Listed below are 12 films with (11-20) faces together with their electron affinity, ionisation energy and minimum direct gap. These quantities were computed at the r2SCAN level, and VASP was used for all calculations.

| crystal | crystal structure | film | electron affinity (eV) | ionisation energy (eV) | minimum direct gap (eV) |
|---|---|---|---|---|---|
| LaLuO3(11-20) | P3m1 | 7.5 Å | 1.0 | 4.296 | 3.481 |
| CaCN2(11-20) | R-3m | 5.6 Å | 1.3 | 4.212 | 3.214 |
| KLuS2(11-20) | R-3m | 8.0 Å | 1.9 | 4.928 | 3.025 |
| AlP(11-20) | wurtzite | 11.6 Å | 3.8 | 6.021 | 2.227 |
| GaInAsN(11-20) | P3m1 | 3.7 Å | 3.4 | 5.544 | 2.171 |
| Al4Sb3As(11-20) | R3m | 4.3 Å | 3.7 | 5.527 | 2.031 |
| InGaZnO4(11-20) | R3m | 8.3 Å | 4.4 | 6.239 | 1.999 |
| Al2InSb3(11-20) | P3m1 | 8.9 Å | 4.0 | 5.017 | 1.421 |
| AlTlAsP(11-20) | P3m1 | 8.2 Å | 4.1 | 5.344 | 1.277 |
| Cs2O(11-20) | R-3m | 14.4 Å | 1.0 | 2.123 | 1.175 |
| WO3(11-20) | P6/mmm | 8.7 Å | 6.1 | 7.164 | 1.150 |
| CuRhO2(11-20) | R-3m | 6.1 Å | 4.4 | 4.640 | 0.482 |

In most cases, the electron affinity is larger where the ionisation energy is higher. This tendency does not hold for GaInAsN(11-20) and CuRhO2(11-20). Although GaInAsN(11-20) has the higher ionisation energy of the two (5.544 eV against 4.640 eV), its electron affinity, 3.4 eV, is smaller than that of CuRhO2(11-20), 4.4 eV. For KLuS2(11-20) and Al2InSb3(11-20), the ionisation energy is practically identical, at 4.928 eV and 5.017 eV, whereas the electron affinity differs markedly, at 1.9 eV and 4.0 eV.